Listed below are 9 point defects in crystals that contain aluminium with their gap between filled and empty levels and maximum atomic spin moment. The values were calculated in VASP 6.6.1 at the PBE level. The calculations used structures previously relaxed with r2SCAN.

```
crystal   crystal structure                                   defect  gap between filled and empty levels (eV)  max. spin moment of an atom (μB)
AlN                wurtzite        Al interstitial, cell of 49 atoms                                      0.12                             0.035
ScAlN2               Pna2_1             Al vacancy, cell of 31 atoms                                      0.27                             0.425
ScAl2N3              P6_3mc                                  4.17% C                                      0.43                             0.324
Al2CoO4              spinel              O vacancy, cell of 55 atoms                                      0.78                             2.528
Al2InN3                  Cm  far pair of C dopants, cell of 36 atoms                                      0.04                             0.298
YAlO3                   R32               Sn-doped, cell of 40 atoms                                      0.16                             0.310
AlBO3                  R-3c               Si-doped, cell of 40 atoms                                      0.32                             0.365
SrLaAlO4               I4mm               Pb-doped, cell of 35 atoms                                      0.21                             0.269
ScAlO3                  R3c                                 12.5% Pb                                      0.20                             0.266
```

The calculated maximum atomic spin moment was largest for the O vacancy in Al2CoO4 (2.528 μB) and smallest for the Al interstitial in AlN (0.035 μB). Crystals with a larger gap between filled and empty levels mostly had a larger maximum atomic spin moment as well. ScAl2N3 with 4.17% C and the Al vacancy in ScAlN2 went against this. With a gap between filled and empty levels of 0.43 eV, ScAl2N3 with 4.17% C exceeded the Al vacancy in ScAlN2, at 0.27 eV, yet the maximum atomic spin moment of ScAl2N3 with 4.17% C was 0.324 μB and thus smaller than the 0.425 μB of the Al vacancy in ScAlN2. A further exception was found for Pb-doped SrLaAlO4 and Sn-doped YAlO3: Pb-doped SrLaAlO4 had the larger gap between filled and empty levels (0.21 eV against 0.16 eV), yet its maximum atomic spin moment was smaller than that of Sn-doped YAlO3 (0.269 μB against 0.310 μB).